Calculated values of mean nearest-neighbour distance, work function, surface energy and density of states near the Fermi level are given for 7 films that contain germanium. The calculations used PBEsol in the unnamed code.

```json
[
  {"crystal": "HfFe6Ge6(10-11)", "crystal structure": "P6/mmm", "film": "7.5 Å", "mean nearest-neighbour distance (Å)": 2.43, "work function (eV)": 4.65, "surface energy (J/m²)": 1.7, "DOS within 0.2 eV of the Fermi level (states/eV per atom)": 0.921},
  {"crystal": "BaCo2Ge2(100)", "crystal structure": "I4/mmm", "film": "9.9 Å", "mean nearest-neighbour distance (Å)": 2.46, "work function (eV)": 3.79, "surface energy (J/m²)": 1.4, "DOS within 0.2 eV of the Fermi level (states/eV per atom)": 0.791},
  {"crystal": "PdPtSiGe(001)", "crystal structure": "P2_1/m", "film": "12.2 Å", "mean nearest-neighbour distance (Å)": 2.43, "work function (eV)": 4.58, "surface energy (J/m²)": 1.2, "DOS within 0.2 eV of the Fermi level (states/eV per atom)": 0.329},
  {"crystal": "RhGe(001)", "crystal structure": "Pnma", "film": "16.1 Å", "mean nearest-neighbour distance (Å)": 2.45, "work function (eV)": 4.63, "surface energy (J/m²)": 1.8, "DOS within 0.2 eV of the Fermi level (states/eV per atom)": 0.425},
  {"crystal": "Ti2SiGe(010)", "crystal structure": "P2_1/m", "film": "7.3 Å", "mean nearest-neighbour distance (Å)": 2.48, "work function (eV)": 4.01, "surface energy (J/m²)": 1.9, "DOS within 0.2 eV of the Fermi level (states/eV per atom)": 0.712},
  {"crystal": "Ti2Si3Ge(100)", "crystal structure": "C2", "film": "8.4 Å", "mean nearest-neighbour distance (Å)": 2.53, "work function (eV)": 4.27, "surface energy (J/m²)": 1.9, "DOS within 0.2 eV of the Fermi level (states/eV per atom)": 0.481},
  {"crystal": "NiPd2IrGe2(100)", "crystal structure": "P4/nmm", "film": "7.4 Å", "mean nearest-neighbour distance (Å)": 2.42, "work function (eV)": 4.80, "surface energy (J/m²)": 1.6, "DOS within 0.2 eV of the Fermi level (states/eV per atom)": 0.525}
]
```

The work function and the mean nearest-neighbour distance broadly run in opposite directions: crystals with a larger work function generally have a smaller mean nearest-neighbour distance. For Ti2Si3Ge(100) and BaCo2Ge2(100) the order is different: Ti2Si3Ge(100) has the larger work function (4.27 eV versus 3.79 eV), while its mean nearest-neighbour distance (2.53 Å) is larger than that of BaCo2Ge2(100) (2.46 Å). The work function of NiPd2IrGe2(100) is the largest in the table, at 4.80 eV, and that of BaCo2Ge2(100) the smallest, at 3.79 eV.